A table of sheets that contain hafnium with net spin moment per atom and density of states near the Fermi level

Here are 8 sheets that contain hafnium. We calculated their net spin moment per atom and density of states near the Fermi level with PBE+D3(BJ), using VASP 6.6.1.

```
crystal           form  net moment per atom (μB)  DOS within 0.2 eV of the Fermi level (states/eV per atom)
Hf2VS6    single layer                      0.11                                                      0.469
Hf2VSe6       2 layers                      0.13                                                      0.468
HfVSe4    single layer                      0.19                                                      0.428
ZrHfVSe6      2 layers                      0.21                                                      0.498
ZrHfVTe6      2 layers                      0.17                                                      0.554
HfTaVSe6      2 layers                      0.20                                                      0.456
HfVS4         4 layers                      0.17                                                      0.450
HfVTe4        2 layers                      0.23                                                      0.496
```

The density of states near the Fermi level doesn't tell you much about the net spin moment per atom here. They aren't related in any clear way. The density of states near the Fermi level runs from 0.428 states/eV per atom for HfVSe4 up to 0.554 states/eV per atom for ZrHfVTe6.